Calculated formation energy, volume per atom and minimum optical phonon frequency for crystals that contain titanium

We calculated the formation energy, volume per atom and minimum optical phonon frequency of 16 crystals that contain titanium with MACE-MPA-0 in MACE, and the table collects the results.

| crystal | formation energy (eV/atom) | volume per atom (Å³) | min. optical phonon at Γ (cm⁻¹) |
|---|---|---|---|
| TiVSi2 (P4/mmm) | −0.23 | 15.01 | 26.12 |
| TiCrC2 (R-3m) | −0.47 | 8.91 | 151.18 |
| TiCu (Pmma) | −0.07 | 14.41 | 86.19 |
| NaLaTi2O6 (Fm-3m) | −3.16 | 11.90 | −178.33 |
| TiTaN2O (Fmmm) | −1.36 | 11.63 | −319.50 |
| HfTi3Se8 (C2/m) | −1.02 | 22.88 | 41.31 |
| BaSrTiSnO6 (Pmmm) | −2.78 | 13.42 | −250.74 |
| ZrTi2Pb3O9 (Cmmm) | −2.47 | 13.43 | −187.23 |
| NaLaTi2Se6 (P4/mmm) | −1.18 | 25.05 | −60.15 |
| HfTiN (Cmmm) | −1.32 | 13.96 | 63.17 |
| ZrHfTi2Se8 (P422) | −0.93 | 23.06 | −47.93 |
| BaTiAl2O6 (P4/mmm) | −2.66 | 10.65 | −313.06 |
| Ti2SiGe (Pmmm) | −0.49 | 15.46 | 59.12 |
| TiNb2Mo5 (Cm) | −0.10 | 16.33 | 153.37 |
| Ti2Ta3NbC6 (C2) | −0.76 | 10.88 | 115.96 |
| TiOsSb (P31m) | −0.17 | 18.24 | 66.82 |

Comparing any two crystals, the one with the higher minimum optical phonon frequency usually has the higher formation energy too. For NaLaTi2O6 and TiTaN2O, the minimum optical phonon frequency is −178.33 cm⁻¹ and −319.50 cm⁻¹, and the formation energy is −3.16 eV/atom and −1.36 eV/atom. Here the crystal with the higher minimum optical phonon frequency has the lower formation energy, against the tendency. TiCu has the highest formation energy in the table, −0.07 eV/atom, and NaLaTi2O6 the lowest, −3.16 eV/atom. Read the negative entries in the frequency table as imaginary frequencies. They mean the structure is not stable in the form shown.